The table below lists the Fermi velocity and density of states near the Fermi level of 13 crystals that contain nitrogen, calculated with revPBE in FLEUR MaX-R8.1. Before these calculations, all structures were relaxed using PBE. The mean atomic mass is not a result of the calculations. It follows directly from the chemical formula.

| crystal | mean Fermi velocity (×10⁵ m/s) | DOS within 0.2 eV of the Fermi level (states/eV per atom) | mean atomic mass (u) |
|---|---|---|---|
| Ti2CN (P-3m1) | 3.8 | 0.42 | 30.4 |
| TiN (rock salt) | 7.0 | 0.42 | 30.9 |
| ZrTiN2 (P4/mmm) | 7.2 | 0.43 | 41.8 |
| TiMoN2 (P-6m2) | 2.5 | 0.60 | 43.0 |
| CrMoCN (R3m) | 3.4 | 0.39 | 43.5 |
| ZrMoCN (R3m) | 4.8 | 0.39 | 53.3 |
| TiTaCN (P4/mmm) | 7.8 | 0.35 | 63.7 |
| ZrHfN2 (P4/mmm) | 10.1 | 0.31 | 74.4 |
| HfMoCN (R3m) | 5.1 | 0.40 | 75.1 |
| HfMoN2 (P-6m2) | 2.7 | 0.64 | 75.6 |
| Ba2N (R-3m) | 2.9 | 0.59 | 96.2 |
| HfN (rock salt) | 10.6 | 0.31 | 96.2 |
| WN (WC type) | 7.0 | 0.52 | 98.9 |

Of the crystals in the table, HfN has the highest Fermi velocity (10.6 ×10⁵ m/s) and TiMoN2 the lowest Fermi velocity (2.5 ×10⁵ m/s). On the whole, the Fermi velocity is lower where the density of states near the Fermi level is higher.

The trend does not hold everywhere. Compare ZrTiN2 and CrMoCN, with a density of states near the Fermi level of 0.43 states/eV per atom and 0.39 states/eV per atom respectively. Although ZrTiN2 has the higher density of states near the Fermi level, its Fermi velocity of 7.2 ×10⁵ m/s is higher than the 3.4 ×10⁵ m/s found for CrMoCN. TiN and ZrMoCN also go against the trend. The density of states near the Fermi level of TiN is higher than that of ZrMoCN (0.42 states/eV per atom and 0.39 states/eV per atom respectively), but the Fermi velocity of TiN, at 7.0 ×10⁵ m/s, is higher than the 4.8 ×10⁵ m/s found for ZrMoCN. Averaged over the 5 crystals that contain molybdenum, the Fermi velocity is 3.7 ×10⁵ m/s. The remaining crystals average 7.0 ×10⁵ m/s.